Crystals that contain carbon and their calculated density of states near the Fermi level, degree of spin polarisation near the Fermi level and maximum atomic spin moment

In the table below are the density of states near the Fermi level, degree of spin polarisation near the Fermi level and maximum atomic spin moment of 9 crystals that contain carbon. These values were not taken from elsewhere but calculated by us with PBEsol in VASP. We list the mean atomic mass only for reference, since it follows from the chemical formula and not from the calculations.

| crystal | structure | DOS within 0.2 eV of the Fermi level (states/eV per atom) | degree of spin polarisation (%) | max. spin moment of an atom (μB) | mean atomic mass (u) |
|---|---|---|---|---|---|
| Ni8AsC | P4/mmm | 1.418 | 41.76 | 0.69 | 55.65 |
| FeCO3 | R-3c | 0.900 | 100.00 | 3.59 | 23.17 |
| MnMoCN | P-6m2 | 0.738 | 34.90 | 1.73 | 44.23 |
| Mg2Fe3Co3C2 | P4mm | 0.721 | 68.29 | 1.42 | 41.70 |
| VWCN | I-4m2 | 0.655 | 5.49 | 0.44 | 65.20 |
| VIn2CS | P-6m2 | 0.647 | 35.40 | 0.57 | 64.93 |
| Ta2CrCN2 | Imm2 | 0.397 | 0.06 | 1.53 | 75.65 |
| GdC2 | I4/mmm | 0.337 | 29.72 | 6.74 | 60.42 |
| Hf4CrCN4 | R3m | 0.253 | 12.68 | 2.06 | 83.40 |

Of all the entries, FeCO3 shows the highest degree of spin polarisation near the Fermi level, namely 100.00 %, and Ta2CrCN2 the lowest, namely 0.06 %. The table suggests that a higher degree of spin polarisation near the Fermi level goes, more often than not, with a lower mean atomic mass. This tendency does not hold everywhere. Ni8AsC has a higher degree of spin polarisation near the Fermi level than MnMoCN (41.76 % against 34.90 %), yet its mean atomic mass of 55.65 u is higher than the 44.23 u of MnMoCN. If we group together the 4 crystals that contain nitrogen, their mean degree of spin polarisation near the Fermi level comes to 13.28 %, while the other crystals average 55.03 %.

It should be kept in mind that these calculations say nothing about whether every crystal listed can be synthesised, and some are known only from theory.